# Calculated ionisation energy, electron affinity and band gap of films that contain fluorine

Calculated values of ionisation energy, electron affinity and band gap follow for 13 films that contain fluorine. Method: HSE06@PBE. Program: GPAW. The structures used here were relaxed in advance at the PBE level.

| crystal | crystal structure | film | ionisation energy (eV) | electron affinity (eV) | band gap (eV) |
|---|---|---|---|---|---|
| RbF(001) | rock salt | 11.5 Å | 7.4 | 0.69 | 6.74 |
| CaHF(110) | half-Heusler | 7.7 Å | 5.8 | 0.79 | 4.99 |
| NaF(001) | rock salt | 4.7 Å | 8.6 | 1.06 | 7.54 |
| CaF2(010) | Pnma | 7.3 Å | 9.8 | 1.13 | 8.65 |
| SrF2(311) | fluorite | 10.6 Å | 8.7 | 1.33 | 7.38 |
| Cs2IF(11-20) | R-3m | 4.8 Å | 5.8 | 1.35 | 4.46 |
| CsRbGeF6(110) | F-43m | 6.4 Å | 9.9 | 1.64 | 8.24 |
| Na2BrF(110) | P4/mmm | 5.6 Å | 8.1 | 1.93 | 6.17 |
| CaClF(11-20) | P6_3/mmc | 3.9 Å | 9.3 | 1.94 | 7.33 |
| PbF2(111) | fluorite | 13.8 Å | 7.9 | 2.20 | 5.66 |
| ZnF2(001) | rutile | 4.8 Å | 9.9 | 3.73 | 6.15 |
| CsSbF6(11-20) | R-3 | 8.2 Å | 11.4 | 3.84 | 7.55 |
| Cd2SnF6(100) | I4/mmm | 7.9 Å | 6.5 | 3.96 | 2.54 |

Of the crystals listed, CaF2(010) has the largest band gap (8.65 eV). The smallest belongs to Cd2SnF6(100) (2.54 eV). A larger band gap tends to go with a higher ionisation energy, though not in every case. NaF(001) goes against this. Its band gap is larger than that of ZnF2(001) (7.54 eV against 6.15 eV), yet its ionisation energy is lower (8.6 eV against 9.9 eV).